# Computed volume per atom and density for a set of crystals that contain oxygen

Below we give the volume per atom and density for 7 crystals that contain oxygen, as calculated with PET-OMAD-S in UPET 0.3.1. Unlike the other columns, the mean atomic mass is not a calculated result. It follows from the formula alone.

```
crystal	structure	volume per atom (Å³)	mean atomic mass (u)	density (g/cm³)
AlInO3	Cm	11.12	38	5.67
TaNbO5	P2/m	17.53	51	4.79
MgCO3	Pnma	9.63	17	2.91
SiO2	I-4	16.27	20	2.04
LiBO2	I-42d	7.16	12	2.88
HfSi2SnO8	Imm2	10.07	40	6.61
La2Ti3ZnO10	I-4m2	12.21	40	5.50
```

The table spans volume per atom values between 7.16 Å³, for LiBO2, and 17.53 Å³, for TaNbO5. The mean atomic mass and the volume per atom follow a common trend: where the mean atomic mass is higher, the volume per atom is usually larger too. HfSi2SnO8 and SiO2 illustrate a departure: the mean atomic mass is 40 u for HfSi2SnO8 and 20 u for SiO2, but the volume per atom of HfSi2SnO8 (10.07 Å³) is smaller than that of SiO2 (16.27 Å³).